Crystals of four elements, with calculated volume per atom and density

The table below lists volume per atom and density for 15 crystals of four elements, calculated with PBE in VASP 6.6.1. Mean atomic masses follow from the formulas alone and are not part of the computed results.

```
crystal              volume per atom (Å³)  density (g/cm³)  mean atomic mass (u)
Hf3Al2Pb3C2 (P-4m2)                22.438             9.14                123.51
Cu2AgAuSn2 (I4mm)                  18.893             9.80                111.56
ZnInNiSb (P3m1)                    19.803             7.56                 90.16
TaNb2VSe8 (Cmmm)                   23.208             6.26                 87.46
GaInB6Sb8 (Amm2)                   21.482             5.91                 76.47
Ta3Nb3C5N (Pm)                     12.025            10.31                 74.64
MgCd3SeS3 (P3m1)                   26.270             4.24                 67.09
Zr2WSnS8 (C2/m)                    23.626             4.34                 61.79
AlCoBi2O6 (P4/mmm)                 10.929             9.11                 59.99
CdCuSn2O4 (Imm2)                   18.294             5.42                 59.67
Rb2TaNbO6 (Fm-3m)                  13.478             6.66                 54.08
Li2Mg2Pb2O5 (P-3m1)                12.205             6.89                 50.63
Sr2HfTiO6 (P4/mmm)                 13.263             6.23                 49.76
LiAgH2O2 (Pm)                      11.377             3.62                 24.80
Li2CoNiO4 (P-3m1)                   8.613             4.71                 24.44
```

The largest volume per atom in the table is that of MgCd3SeS3, at 26.270 Å³, and the smallest is that of Li2CoNiO4, at 8.613 Å³. As a tendency, the crystals whose volume per atom is larger also show a higher mean atomic mass. Compared with Cu2AgAuSn2, MgCd3SeS3 has a larger volume per atom, 26.270 Å³ against 18.893 Å³. Its mean atomic mass, however, is lower: 67.09 u against 111.56 u. Likewise, Zr2WSnS8 has the larger volume per atom when compared with ZnInNiSb, with 23.626 Å³ against 19.803 Å³. Its mean atomic mass is nevertheless lower: 61.79 u for Zr2WSnS8 and 90.16 u for ZnInNiSb. For the 7 entries that contain oxygen, the mean volume per atom comes to 12.594 Å³. The rest of the table averages 20.968 Å³.